This entry gives the calculated defect formation energy and density of states near the Fermi level for 20 point defects in crystals that contain carbon, obtained with r2SCAN in the unnamed code.

```
crystal	crystal structure	defect	defect formation energy (eV)	DOS within 0.4 eV of the Fermi level (states/eV per atom)
TiNbC	P3m1	Nb vacancy, cell of 26 atoms	4.7	0.75
Ti2C	Fd-3m	C vacancy, cell of 23 atoms	3.4	0.67
Ti3WC2	Ima2	Ti vacancy (site 2 of 2), cell of 23 atoms	4.0	0.54
CaHfNi2C2	P-4m2	Ca vacancy, cell of 23 atoms	4.1	0.49
TaMoC2	P-6m2	H interstitial, cell of 37 atoms	-0.3	0.44
Nb4C3	R-3m	C vacancy (site 2 of 2), cell of 27 atoms	-0.4	0.43
TiNb3C2N2	P-6m2	N vacancy, cell of 31 atoms	2.5	0.40
Nb5C2N3	Cm	Nb vacancy (site 5 of 5), cell of 29 atoms	3.9	0.38
NbSiC2	P6_3mc	C-on-Si antisite, cell of 32 atoms	4.6	0.36
Hf2Ti3CN4	R-3m	N vacancy (next to 6 Ti), cell of 39 atoms	3.0	0.36
Zr5Sn2C3	R-3m	Zr vacancy (site 3 of 3), cell of 29 atoms	5.0	0.32
NbW2Mo2C5	P3m1	W-on-Nb antisite, cell of 40 atoms	0.1	0.28
HfTa4C5	R-3m	Hf vacancy, cell of 39 atoms	6.0	0.26
GeC	Imm2	Ge vacancy (site 2 of 3), cell of 29 atoms	0.7	0.26
Re2C	P6_3/mmc	H interstitial, cell of 25 atoms	0.7	0.23
ZrHf4C5	C2/m	Hf interstitial, cell of 31 atoms	10.4	0.20
Si4GeC2	R3m	Si vacancy (site 1 of 8), cell of 41 atoms	-0.4	0.15
TiW2CN2	P-6m2	W-on-Ti antisite, cell of 24 atoms	2.4	0.13
ThAl4C4	I4/m	Th-on-Al antisite, cell of 27 atoms	2.5	0.10
Si5C	I-4m2	Si vacancy (site 2 of 3), cell of 53 atoms	1.3	0.07
```

In these crystals, the defect formation energy does not follow the density of states near the Fermi level in any clear way. Among the crystals that contain hafnium, 4 in number, the defect formation energy averages 5.9 eV. Among the rest it averages 2.2 eV. The defects considered are neutral. Their energies take the pure elements as the reservoir for exchanged atoms.